### Table of density, volume per atom, formation energy and lattice parameter c for crystals with the rutile structure

This table collects the calculated density, volume per atom, formation energy and lattice parameter c of 8 crystals with the rutile structure. All values come from r2SCAN calculations carried out in GPAW.

```
crystal  density (g/cm³)  volume per atom (Å³)  formation energy (eV/atom)  c (Å)
PtO2              11.572                 10.86                       −0.58   3.17
CaGe2              3.131                 32.77                        0.06   6.12
RuO2               7.124                 10.34                       −1.18   3.10
SiO2               4.225                  7.87                       −2.80   2.68
CdF2               5.453                 15.27                       −2.43   3.52
PbSe2              6.549                 30.86                        0.02   4.18
CoGe2              6.845                 16.51                        0.05   3.12
Hf2N              13.314                 15.42                       −1.35   3.25
```

Where the volume per atom is larger, the formation energy is generally higher too. One departure from the tendency involves CdF2 and RuO2. Although CdF2 has the larger volume per atom of the two, at 15.27 Å³ against 10.34 Å³, its formation energy of −2.43 eV/atom is lower than the −1.18 eV/atom of RuO2. The highest formation energy in the table belongs to CaGe2, at 0.06 eV/atom, and the lowest to SiO2, at −2.80 eV/atom.